Calculated values of maximum gap near the Fermi level and maximum atomic spin moment for 7 point defects in crystals that contain oxygen follow. Method: PBEsol+D3(BJ), program: VASP. Geometry relaxation was done separately, with r2SCAN.

| crystal | crystal structure | defect | max. gap near the Fermi level (eV) | max. spin moment of an atom (μB) |
|---|---|---|---|---|
| Si3GeO8 | C2 | F interstitial, cell of 25 atoms | 3.91 | 0.519 |
| MgO | wurtzite | 4.17% N | 2.11 | 0.498 |
| Na3ClO | Pm-3m | Na vacancy, cell of 34 atoms | 2.22 | 0.279 |
| CO2 | P4_12_12 | 12.5% Sb | 2.94 | 0.239 |
| SiGeN2O | Cm | Sb-doped, cell of 35 atoms | 1.59 | 0.218 |
| SiGe3O8 | C2 | Sb-doped, cell of 24 atoms | 1.92 | 0.213 |
| MgO2 | Pa-3 | 6.25% B | 2.09 | 0.112 |

Where the maximum atomic spin moment is larger, the maximum gap near the Fermi level is usually larger too. Counterexample: MgO with 4.17% N, maximum atomic spin moment 0.498 μB, maximum gap near the Fermi level 2.11 eV, against CO2 with 12.5% Sb, maximum atomic spin moment 0.239 μB, maximum gap near the Fermi level 2.94 eV. The maximum atomic spin moment is larger for MgO with 4.17% N, the maximum gap near the Fermi level smaller. Of all entries, the F interstitial in Si3GeO8 reaches the largest maximum gap near the Fermi level (3.91 eV), while Sb-doped SiGeN2O has the smallest (1.59 eV).